We calculated the Poisson's ratio, elastic constant C12 and elastic constant C11 of 15 elemental crystals with LDA in the unnamed plane-wave code. The table reports the results.

| crystal | Poisson's ratio | C12 (GPa) | C11 (GPa) |
|---|---|---|---|
| Ir (fcc) | 0.2433 | 273.1 | 674.0 |
| Ru (fcc) | 0.2493 | 265.2 | 553.5 |
| Fe (fcc) | 0.2536 | 261.9 | 510.8 |
| Rh (fcc) | 0.2573 | 226.2 | 502.3 |
| Pt (fcc) | 0.3971 | 271.6 | 381.6 |
| Ni (fcc) | 0.3042 | 207.6 | 354.3 |
| Pd (fcc) | 0.3835 | 204.1 | 272.6 |
| Cu (fcc) | 0.3479 | 167.0 | 232.9 |
| Si (diamond) | 0.2311 | 64.3 | 160.8 |
| Al (P6_3/mmc) | 0.3369 | 61.5 | 128.8 |
| Al (fcc) | 0.3161 | 64.2 | 125.1 |
| Al (hcp) | 0.3756 | 62.6 | 122.1 |
| Se (P3_221) | 0.2335 | 14.7 | 51.0 |
| Se (P3_121) | 0.2341 | 14.8 | 50.8 |
| S (P3_221) | 0.2863 | 9.1 | 20.1 |

Sorting the crystals by Poisson's ratio leaves their elastic constants C12 without a recognizable pattern. For the 3 crystals that contain aluminium, the mean Poisson's ratio is 0.3429. It is 0.2851 for all other crystals.